I computed the density of states near the Fermi level and mean nearest-neighbour distance of 9 crystals that contain nickel at the PBE level with GPAW 26.7.0, and the table below summarizes the values. Note on the mean atomic mass: it follows from the formula and does not depend on the calculations.

| crystal | DOS within 0.2 eV of the Fermi level (states/eV per atom) | mean nearest-neighbour distance (Å) | mean atomic mass (u) |
|---|---|---|---|
| Ni3PdSi4 (Pm) | 0.280 | 2.3234 | 49 |
| Ni3PdGe4 (Pm) | 0.343 | 2.3924 | 72 |
| NiSi (CsCl type) | 0.326 | 2.4602 | 43 |
| ZnAl2Ni (P2_1/m) | 0.320 | 2.4770 | 45 |
| Zn2AlNi3 (P4/mmm) | 0.486 | 2.4993 | 56 |
| NiCu2 (I4/mmm) | 0.660 | 2.5202 | 62 |
| FeNi4Pd2Pt (P4mm) | 1.227 | 2.5461 | 87 |
| Lu3Ga5Ni (P-62m) | 0.271 | 2.6841 | 104 |
| Ni2AuSn (F-43m) | 0.635 | 2.7080 | 108 |

In this set, the mean nearest-neighbour distance is largest for Ni2AuSn and smallest for Ni3PdSi4. Crystals with a larger mean nearest-neighbour distance tend to have a higher mean atomic mass as well, although the trend is not without exceptions. For NiSi and Ni3PdSi4, the trend is reversed: NiSi has the larger mean nearest-neighbour distance of the two (2.4602 Å and 2.3234 Å), but the mean atomic mass of NiSi (43 u) is lower than that of Ni3PdSi4 (49 u). The comparison of ZnAl2Ni with Ni3PdGe4 gives another exception. The mean nearest-neighbour distance of ZnAl2Ni, 2.4770 Å, is larger than the 2.3924 Å of Ni3PdGe4, whereas the mean atomic mass of ZnAl2Ni, 45 u, is lower than the 72 u of Ni3PdGe4.